The table below lists the mean nearest-neighbour distance, minimum optical phonon frequency and maximum zone-centre phonon frequency without LO shift of 18 crystals that contain silicon, as calculated with GFN1-xTB in tblite 0.8.0.

\begin{tabular}{lrrr}
\hline
crystal & mean nearest-neighbour distance (Å) & min. optical phonon at Γ (cm⁻¹) & max. phonon at Γ, no LO shift (cm⁻¹) \\
\hline
SiC7 (P-43m) & 1.6363 & 498.44 & 1225.17 \\
Si3SnC4 (P3m1) & 1.9344 & 98.90 & 856.40 \\
NbSi5C6 (P3m1) & 1.9381 & 76.06 & 820.88 \\
VSi5C6 (P-4m2) & 1.9216 & 121.51 & 788.17 \\
Si2GeN4 (Imma) & 1.8508 & 107.94 & 739.84 \\
Si5GeSn2 (R3m) & 2.4472 & 24.82 & 496.16 \\
Si7Sn3 (Imm2) & 2.4425 & 20.79 & 478.86 \\
Si2Sn (Imm2) & 2.4469 & 41.38 & 477.58 \\
Si7Ge (Cmm2) & 2.4156 & 86.84 & 461.18 \\
Si5Sn (I-4m2) & 2.4400 & 66.74 & 454.33 \\
Si5Sn7 (Pm) & 2.5469 & -29.43 & 447.13 \\
Si5Ge3 (Cmm2) & 2.4375 & 72.85 & 435.01 \\
SiGe (Ama2) & 2.4476 & 59.10 & 429.53 \\
SiGeSn (Cm) & 2.4717 & 43.91 & 378.29 \\
SiGe2Sn (I-42d) & 2.4878 & 40.56 & 355.30 \\
TaSi5Ge6 (C2) & 2.4477 & 50.42 & 330.36 \\
SiGe11 (P3m1) & 2.4974 & 33.55 & 315.00 \\
SiGe (NiAs type) & 2.6558 & 63.79 & 203.83 \\
\hline
\end{tabular}

The largest mean nearest-neighbour distance in the table belongs to SiGe (NiAs type), at 2.6558 Å, and the smallest to SiC7, at 1.6363 Å. As a rule, though not always, the crystals whose mean nearest-neighbour distance is larger are those whose maximum zone-centre phonon frequency without LO shift is lower. The tendency has exceptions. One is Si5GeSn2, which has a larger mean nearest-neighbour distance than Si5Ge3 (2.4472 Å against 2.4375 Å) but a maximum zone-centre phonon frequency without LO shift of 496.16 cm⁻¹, higher than the 435.01 cm⁻¹ of Si5Ge3. Frequencies listed with a minus sign are imaginary frequencies. Where one appears, the structure is not stable in the form given.